Calculated electron affinity, minimum direct gap, mean nearest-neighbour distance and surface energy of films that contain bromine

The table lists electron affinity, minimum direct gap, mean nearest-neighbour distance and surface energy for 8 films that contain bromine. All values were calculated with PBEsol in GPAW.

```
crystal          crystal structure    film  electron affinity (eV)  minimum direct gap (eV)  mean nearest-neighbour distance (Å)  surface energy (J/m²)
CaBr2(001)                    Pnnm   8.6 Å                     2.3                    4.523                               2.7768                    0.3
RbBr(110)                rock salt   7.3 Å                     1.7                    3.603                               3.3685                    0.2
CsPbBr3(010)                  Pnma   6.8 Å                     2.4                    3.409                               2.9799                    0.2
MgSn2Br6(10-10)              P-31m  12.3 Å                     4.0                    2.078                               2.7138                    0.2
In2IBr(110)                   Amm2   9.8 Å                     3.6                    1.397                               3.0360                    0.1
Cs2PtBr6(110)                Fm-3m  11.3 Å                     5.0                    1.284                               2.7414                    0.1
GaAgAsBr(010)                   Cc  12.5 Å                     4.2                    0.657                               2.4730                    0.2
CsAuBr3(100)                I4/mmm   3.8 Å                     5.2                    0.514                               2.6814                    0.1
```

In most cases, the crystal with the larger electron affinity has the smaller minimum direct gap. An exception: CaBr2(001) has a larger electron affinity than RbBr(110) (2.3 eV against 1.7 eV), yet its minimum direct gap of 4.523 eV is larger than the 3.603 eV of RbBr(110).